Calculated values of the minimum direct gaps are reported for 18 crystals that contain caesium. GPAW 26.7.0 was used throughout, with WC as the method. The crystal structures had been relaxed beforehand with PBEsol. No calculation is involved in the mean atomic mass, which is fixed by the formula of each compound.

| crystal | mean atomic mass (u) | minimum direct gap (eV) |
|---|---|---|
| Cs2NaScF6 (Fm-3m) | 44.78 | 7.0 |
| CsO (Immm) | 74.45 | 1.9 |
| Cs2AlInBr4Cl2 (I4/mmm) | 79.81 | 2.6 |
| Cs3RbIBrCl2 (P4/mmm) | 95.24 | 4.3 |
| Cs2NaGaF6 (Fm-3m) | 47.25 | 6.1 |
| Cs2Al2Sb2O7 (P-3m1) | 51.95 | 3.6 |
| CsInO2 (P6_3/mmc) | 69.93 | 2.1 |
| CsMgCl3 (R-3m) | 52.71 | 5.2 |
| CsInSe3 (P2_1/c) | 96.93 | 1.4 |
| Cs2NaInF6 (Fm-3m) | 51.76 | 5.6 |
| CsInS3 (P2_1/c) | 68.78 | 2.0 |
| Cs2PbCl6 (Fm-3m) | 76.19 | 1.4 |
| CsPbBr3 (Amm2) | 115.96 | 1.6 |
| CsBrF6 (R-3) | 40.85 | 4.0 |
| CsInTe3 (P2_1/c) | 126.11 | 1.1 |
| CsPbBr3 (cubic perovskite) | 115.96 | 1.4 |
| Cs2PtCl6 (Fm-3m) | 74.84 | 2.0 |
| Cs2Ni3P2I2 (Fmm2) | 84.18 | 1.4 |

- A higher mean atomic mass is generally accompanied by a smaller minimum direct gap, although the trend is not strict.
- This tendency does not hold for Cs3RbIBrCl2 and CsInS3. Although Cs3RbIBrCl2 has the higher mean atomic mass of the two (95.24 u against 68.78 u), its minimum direct gap, 4.3 eV, is larger than that of CsInS3, 2.0 eV.
- Nearly the same mean atomic mass is calculated for Cs3RbIBrCl2 (95.24 u) and CsInSe3 (96.93 u), while the values of the minimum direct gap, 4.3 eV and 1.4 eV, are clearly different.
- A mean minimum direct gap of 6.2 eV is obtained for the 3 crystals that contain sodium, and one of 2.4 eV for the remaining crystals.
- The smallest minimum direct gap is obtained for CsInTe3, with 1.1 eV, and the largest for Cs2NaScF6, with 7.0 eV.

Whether all of these crystals can actually be prepared is not shown by calculations of this type, and some of them exist only as theoretical structures.